# A table of Fermi velocity and degree of spin polarisation near the Fermi level for crystals of space group R-3m

The table below lists the Fermi velocity and degree of spin polarisation near the Fermi level of 10 crystals of space group R-3m, all calculated with r2SCAN in the unnamed code. The structures used here had been relaxed beforehand with a different method, PBE.

| crystal | mean Fermi velocity (×10⁵ m/s) | degree of spin polarisation (%) |
|---|---|---|
| MnPd | 5.696 | 54.12 |
| CoAg | 5.466 | 51.32 |
| CoRh | 4.169 | 62.86 |
| FePd | 3.973 | 68.64 |
| Co3Ir | 3.877 | 66.86 |
| CoPd | 3.693 | 75.13 |
| FeCo | 3.526 | 66.63 |
| FeNi3 | 3.447 | 70.58 |
| Ni3Ru | 2.909 | 32.78 |
| Ni3Sn | 2.587 | 56.18 |

In this table, degree of spin polarisation near the Fermi level and Fermi velocity show no clear relation to each other. The 3 crystals that contain iron have a mean degree of spin polarisation near the Fermi level of 68.62 %. The rest average 57.04 %.